Calculations with PBE, performed in VASP 6.6.1, yield the density of states near the Fermi level and work function of the 11 films with (100) faces listed below. The geometries on which these values rest were obtained by relaxation with LDA.

```
crystal         crystal structure    film  DOS within 0.2 eV of the Fermi level (states/eV per atom)  work function (eV)
ZrHfAs4(100)               Pmn2_1   3.6 Å                                                      0.237                4.43
CaZnBeGe2(100)             P4/nmm   8.1 Å                                                      0.256                3.94
Au(100)                    I4/mmm  11.9 Å                                                      0.308                4.87
Ag2PdSn(100)                 Pmmn   7.0 Å                                                      0.382                4.51
Ni2SiGe(100)                 P2_1   4.5 Å                                                      0.412                4.55
NiGe(100)                    Pnma  10.5 Å                                                      0.431                4.59
HfSi(100)                    Pnma  10.2 Å                                                      0.491                2.76
YIr2Si2(100)               I4/mmm  12.0 Å                                                      0.497                4.34
VO2(100)                 P4_2/mnm   9.1 Å                                                      0.650                5.54
LiZrSiP(100)               P4/nmm   5.3 Å                                                      0.718                4.11
NbMoAs2(100)                 Imm2   6.7 Å                                                      0.877                4.27
```

The work function ranges from 2.76 eV for HfSi(100) to 5.54 eV for VO2(100). Within this table, the work function and the density of states near the Fermi level show no clear relation.